### Calculated maximum gap near the Fermi level and maximum atomic spin moment of point defects in crystals that contain aluminium

Calculations with HSE06 in VASP were carried out for 6 point defects in crystals that contain aluminium. The table gives the resulting maximum gap near the Fermi level and maximum atomic spin moment. The structures used here are those obtained from a relaxation with r2SCAN.

```json
[
  {"crystal": "AlAs", "crystal structure": "zinc blende", "defect": "Al-on-As antisite, cell of 54 atoms", "max. gap near the Fermi level (eV)": 0.40, "max. spin moment of an atom (μB)": 0.175},
  {"crystal": "Al3GaSb3As", "crystal structure": "R3m", "defect": "Al-on-As antisite, cell of 32 atoms", "max. gap near the Fermi level (eV)": 0.42, "max. spin moment of an atom (μB)": 0.112},
  {"crystal": "Al3As2P", "crystal structure": "I-4m2", "defect": "P interstitial, cell of 31 atoms", "max. gap near the Fermi level (eV)": 0.68, "max. spin moment of an atom (μB)": 0.207},
  {"crystal": "AlS", "crystal structure": "–", "defect": "Cd-doped, sheet, cell of 36 atoms", "max. gap near the Fermi level (eV)": 1.52, "max. spin moment of an atom (μB)": 0.116},
  {"crystal": "AlN", "crystal structure": "zinc blende", "defect": "6.25% Co", "max. gap near the Fermi level (eV)": 1.54, "max. spin moment of an atom (μB)": 2.918},
  {"crystal": "ScAlN2", "crystal structure": "Cm", "defect": "Mg-doped, cell of 24 atoms", "max. gap near the Fermi level (eV)": 3.14, "max. spin moment of an atom (μB)": 0.413}
]
```

Crystals with a larger maximum gap near the Fermi level tend to have a larger maximum atomic spin moment as well. The tendency does not hold for the Al-on-As antisite in Al3GaSb3As and the Al-on-As antisite in AlAs. Although the maximum gap near the Fermi level of the Al-on-As antisite in Al3GaSb3As is larger (0.42 eV, compared with 0.40 eV), its maximum atomic spin moment of 0.112 μB is smaller than the 0.175 μB of the Al-on-As antisite in AlAs.